We calculate the elastic constant C44, elastic constant C11 and band gap of 6 crystals that contain selenium. We use PBE and run the calculations in VASP 6.6.1. The table below shows the results.

| crystal | structure | C44 (GPa) | C11 (GPa) | band gap (eV) |
|---|---|---|---|---|
| Ga2HgSe4 | I-4 | 25.8 | 46.25 | 0.895 |
| MgHgSe2 | P-4m2 | 21.2 | 69.76 | 0.555 |
| LiAgSe | half-Heusler | 19.4 | 63.98 | 0.226 |
| La4Se3S | Pm-3m | 18.4 | 178.36 | 0.000 |
| Zn2TeSe | P4/mmm | 24.5 | 101.60 | 0.000 |
| MgSnSe2 | P4/mmm | 21.6 | 91.08 | 0.000 |

The elastic constant C11 and the band gap tend to move in opposite directions. A higher elastic constant C11 usually goes with a smaller band gap. LiAgSe has an elastic constant C11 of 63.98 GPa and a band gap of 0.226 eV. MgHgSe2 has a higher elastic constant C11, 69.76 GPa. Its band gap, 0.555 eV, is nonetheless larger. This pair goes against the trend.